**Minimum direct gaps in crystals that contain phosphorus**

This table gives calculated minimum direct gaps of 9 crystals that contain phosphorus. The calculations were done with HSE06@PBE in GPAW 26.7.0. The calculations start from structures that had already been relaxed with r2SCAN. Mean atomic masses are taken from the formulas, not from the calculations.

```
crystal    structure  minimum direct gap (eV)  mean atomic mass (u)
P2O5            Fdd2                    7.847                  20.3
MgSiP2O8        Amm2                    5.728                  20.2
Ba3BPO7       P6_3mc                    5.112                  47.1
InPO4         P3_121                    5.107                  35.0
Al2GaAsP2       P3m1                    2.464                  43.4
GeP2H5CI3       Amm2                    1.984                  44.4
K4ZnP2          R-3m                    1.686                  40.5
AlIn2AsP2       P3m1                    1.330                  65.6
Ag3PbP7       P2_1/m                    1.321                  68.0
```

A higher mean atomic mass tends to come with a smaller minimum direct gap. Compare Ba3BPO7 and K4ZnP2. With 47.1 u, the mean atomic mass of Ba3BPO7 is higher than the 40.5 u of K4ZnP2, yet its minimum direct gap, 5.112 eV, is larger than 1.686 eV. The 4 crystals that contain oxygen have a mean minimum direct gap of 5.949 eV, the others one of 1.757 eV.

Whether every crystal listed here can actually be made is not settled by these calculations. Some of them are known only on paper.